Calculated values of ionisation energy and minimum direct gap for films that contain zinc

This table holds calculated values, not measured ones: the ionisation energy and minimum direct gap of 9 films that contain zinc, obtained with HSE06@PBE in GPAW. Before these calculations, I relaxed the crystal structures with PBEsol.

\begin{tabular}{lrrrr}
\hline
crystal & crystal structure & film & ionisation energy (eV) & minimum direct gap (eV) \\
\hline
Zn2CdTe3(100) & I-4m2 & 6.6 Å & 5.61 & 2.39 \\
Zn3Te2S(11-20) & P3m1 & 8.3 Å & 5.92 & 2.71 \\
ZnPbS2(010) & Cm & 3.7 Å & 6.21 & 3.51 \\
ZnCdSeS(11-20) & R3m & 10.0 Å & 6.31 & 2.49 \\
ZnBeTeS(010) & Cm & 3.9 Å & 6.43 & 4.09 \\
Li2ZnGeO4(010) & C2/m & 4.4 Å & 6.83 & 3.39 \\
CdZnS2(11-20) & P3m1 & 7.9 Å & 6.87 & 3.21 \\
LiZnPS4(100) & I-4 & 14.3 Å & 7.02 & 3.89 \\
MgZnO2(11-20) & P3m1 & 4.9 Å & 7.15 & 3.98 \\
\hline
\end{tabular}

As a tendency, the ionisation energy and the minimum direct gap rise together in this table. The tendency does not hold for CdZnS2(11-20) and ZnPbS2(010). The ionisation energy of CdZnS2(11-20) is 6.87 eV and that of ZnPbS2(010) is 6.21 eV, but the minimum direct gap of CdZnS2(11-20), 3.21 eV, is smaller than the 3.51 eV of ZnPbS2(010).

The tendency is likewise broken by LiZnPS4(100) and ZnBeTeS(010): the ionisation energy is higher for LiZnPS4(100) (7.02 eV) than for ZnBeTeS(010) (6.43 eV), but the minimum direct gap is smaller for LiZnPS4(100) (3.89 eV) than for ZnBeTeS(010) (4.09 eV). Of the crystals in the table, 3 contain cadmium. Their mean minimum direct gap is 2.70 eV, while the others average 3.59 eV. The largest minimum direct gap in the table belongs to ZnBeTeS(010), at 4.09 eV, and the smallest to Zn2CdTe3(100), at 2.39 eV.